Using SevenNet at the SevenNet-l3i5 level, I obtained the lattice parameter a and density for 10 crystals of space group P3m1 that contain sulfur, as tabulated below. Unlike the other columns, the mean atomic mass requires no calculation and is derived from the formula alone.

```
crystal	a (Å)	mean atomic mass (u)	density (g/cm³)
NaAlS2	3.875	28.52	1.953
Mg2Zn2SeS3	3.993	44.32	3.261
ZnS	3.853	48.72	3.996
Mg3Cd3SeS5	4.159	54.12	3.553
Mg2Cd2SeS3	4.165	56.07	3.647
Zn3SeS2	3.921	56.54	4.392
MnCdS2	4.105	57.87	3.973
MgCdSeS	4.213	61.94	3.884
CdS	4.201	72.23	4.577
Mg2Hg2SeS3	4.189	78.12	4.991
```

I observe a tendency for the mean atomic mass to increase along with the density, with some exceptions. Compare ZnS and Mg2Cd2SeS3. The density of ZnS is higher (3.996 g/cm³ against 3.647 g/cm³), but its mean atomic mass is lower (48.72 u against 56.07 u), contrary to the tendency. The lower density of Mg2Cd2SeS3 compared with ZnS comes from its larger volume per atom, 25.532 Å³ against 20.246 Å³. Density equals the mean atomic mass over the volume per atom, so the extra room outweighs the heavier atoms of Mg2Cd2SeS3. Likewise, the density of Zn3SeS2 (4.392 g/cm³) is higher than that of MgCdSeS (3.884 g/cm³), while the mean atomic mass of Zn3SeS2 (56.54 u) is lower than that of MgCdSeS (61.94 u). The atoms of MgCdSeS occupy more room than those of Zn3SeS2 (26.479 Å³ against 21.376 Å³ per atom). Because density is the mean atomic mass divided by the volume per atom, this is why MgCdSeS is less dense, in spite of its heavier atoms. The series Mg2Zn2SeS3 3.261 g/cm³, Mg2Cd2SeS3 3.647 g/cm³, Mg2Hg2SeS3 4.991 g/cm³ shows a steady rise in density from one member to the next. Mg2Hg2SeS3 shows the highest density in the table, 4.991 g/cm³, while NaAlS2 shows the lowest, 1.953 g/cm³.